We calculated the ionisation energy and band gap of 9 films that contain zinc. The method was r2SCAN. The program was VASP 6.6.1. The results are collected in the table below.

| crystal | crystal structure | film | ionisation energy (eV) | band gap (eV) |
|---|---|---|---|---|
| Mg4ZnO5(100) | C2/m | 12.9 Å | 4.43 | 0.582 |
| ZnSnSb2(110) | I-42d | 4.4 Å | 4.98 | 0.671 |
| ZnS(10-10) | P6_3mc | 7.7 Å | 5.30 | 1.416 |
| Zn2HgTe3(11-20) | P3m1 | 8.8 Å | 5.36 | 1.604 |
| MgZn2Cd2Te5(11-20) | R3m | 6.7 Å | 5.58 | 2.143 |
| ZnSiAsP(010) | Cc | 3.9 Å | 5.84 | 1.517 |
| InGaZnO4(11-20) | R3m | 8.2 Å | 6.22 | 1.875 |
| MgZn2Se3(010) | Imm2 | 6.1 Å | 6.39 | 2.700 |
| ZnO(110) | P4_2/mnm | 5.9 Å | 6.55 | 1.930 |

Now compare the band gap with the ionisation energy. Crystals with a larger band gap mostly have a higher ionisation energy as well. This is a tendency, not a strict rule. The trend has exceptions, and MgZn2Cd2Te5(11-20) and InGaZnO4(11-20) are one example. MgZn2Cd2Te5(11-20) has a larger band gap than InGaZnO4(11-20) (2.143 eV versus 1.875 eV). Still, the ionisation energy of MgZn2Cd2Te5(11-20) is lower (5.58 eV versus 6.22 eV). The band gap is largest for MgZn2Se3(010). Its value is 2.700 eV. The band gap is smallest for Mg4ZnO5(100). Its value is 0.582 eV.